Below are 10 crystals of space group R-3m that contain oxygen with their band gap, formation energy, volume per atom and effective electron mass. Every value comes from a PBE calculation in Quantum ESPRESSO 7.5. Band gaps calculated with PBE are usually smaller than measured ones.

```json
[
  {"crystal": "Cu7AgO4", "band gap (eV)": 0.4, "formation energy (eV/atom)": -0.35, "volume per atom (Å³)": 13.841, "electron mass (mₑ)": 1.0},
  {"crystal": "Sr2Pt3O8", "band gap (eV)": 0.6, "formation energy (eV/atom)": -1.34, "volume per atom (Å³)": 14.678, "electron mass (mₑ)": 2.1},
  {"crystal": "CsBiO2", "band gap (eV)": 0.8, "formation energy (eV/atom)": -1.19, "volume per atom (Å³)": 20.571, "electron mass (mₑ)": 0.3},
  {"crystal": "Li2NbCo3O8", "band gap (eV)": 0.9, "formation energy (eV/atom)": -1.69, "volume per atom (Å³)": 9.828, "electron mass (mₑ)": 1.4},
  {"crystal": "KBiO2", "band gap (eV)": 1.0, "formation energy (eV/atom)": -1.29, "volume per atom (Å³)": 17.913, "electron mass (mₑ)": 0.4},
  {"crystal": "Mg4MnO5", "band gap (eV)": 1.0, "formation energy (eV/atom)": -2.40, "volume per atom (Å³)": 9.968, "electron mass (mₑ)": 1.6},
  {"crystal": "Sr2HgB2O6", "band gap (eV)": 1.2, "formation energy (eV/atom)": -2.25, "volume per atom (Å³)": 13.554, "electron mass (mₑ)": 0.4},
  {"crystal": "HgPb2B2O6", "band gap (eV)": 1.5, "formation energy (eV/atom)": -1.49, "volume per atom (Å³)": 13.904, "electron mass (mₑ)": 0.4},
  {"crystal": "La4Hf3TiO14", "band gap (eV)": 3.3, "formation energy (eV/atom)": -3.51, "volume per atom (Å³)": 14.110, "electron mass (mₑ)": 2.4},
  {"crystal": "La3YZr4O14", "band gap (eV)": 3.7, "formation energy (eV/atom)": -3.50, "volume per atom (Å³)": 14.264, "electron mass (mₑ)": 0.9}
]
```

The band gap ranges from 0.4 eV for Cu7AgO4 to 3.7 eV for La3YZr4O14. The band gap and the formation energy tend to move in opposite directions: a larger band gap usually comes with a lower formation energy. Compare HgPb2B2O6 with Mg4MnO5: a larger band gap for HgPb2B2O6 (1.5 eV against 1.0 eV) comes with a higher formation energy (-1.49 eV/atom against -2.40 eV/atom).